With PBEsol in Quantum ESPRESSO 7.5, the band gap and formation energy were calculated for 10 crystals that contain sulfur, and the table collects the results.

```
crystal    structure  band gap (eV)  formation energy (eV/atom)
Re3Sb2S3       P-62m          0.000                        0.32
Pd2TeS3           Pc          0.000                       -0.26
Si2P2S        Cmc2_1          1.227                       -0.27
CdGe4S5       I4/mmm          0.000                       -0.33
TaVS5           C2/m          0.000                       -0.43
GaInHgS4        Aem2          0.703                       -0.50
RbAuS           Cmcm          1.834                       -0.73
Ca3MnReS7       I4mm          0.000                       -1.04
CaS2            Immm          0.000                       -1.34
Zr3HfS8         R-3m          0.000                       -1.39
```

In this table, the band gap and the formation energy show no clear connection. No crystal in the table exceeds the formation energy of Re3Sb2S3 (0.32 eV/atom), and none falls below that of Zr3HfS8 (-1.39 eV/atom). PBEsol usually gives band gaps smaller than those measured.